The following table holds calculated density and bulk modulus for 13 crystals that contain indium. CP2K 2026.2 was used with PBE for all of them.

\begin{tabular}{lrrr}
\hline
crystal & structure & density (g/cm³) & bulk modulus (GPa) \\
\hline
Al2GaInSb4 & I-42m & 4.745 & 45.3 \\
InAlSb2 & P-4m2 & 4.800 & 43.2 \\
AlIn3Sb2As2 & Cmm2 & 5.036 & 44.7 \\
In4AsP2N & R3m & 5.120 & 61.2 \\
InI & CsCl type & 5.204 & 17.3 \\
GaInSb2 & P3m1 & 5.270 & 39.9 \\
In3SbAs2 & Imm2 & 5.308 & 43.9 \\
AlIn5P2N4 & Cm & 5.487 & 94.0 \\
YGa2InN4 & P-42m & 5.717 & 133.4 \\
InN & wurtzite & 6.564 & 120.3 \\
LaIn2Sn & P4/mmm & 7.213 & 50.8 \\
InN & rock salt & 8.064 & 154.5 \\
InPd & CsCl type & 10.059 & 111.8 \\
\hline
\end{tabular}

The density ranges from 4.745 g/cm³ for Al2GaInSb4 to 10.059 g/cm³ for InPd. The density and the bulk modulus tend to rise together. There may be exceptions. The tendency does not hold for InI and Al2GaInSb4. The density of InI is 5.204 g/cm³, that of Al2GaInSb4 is 4.745 g/cm³. The bulk modulus of InI is 17.3 GPa, that of Al2GaInSb4 is 45.3 GPa, so it is lower for InI. The mean density is 5.032 g/cm³ for the 5 crystals that contain antimony. It is 6.678 g/cm³ for the others.

Keep in mind that some of these crystals exist only on paper. The calculations do not show which of them can be made.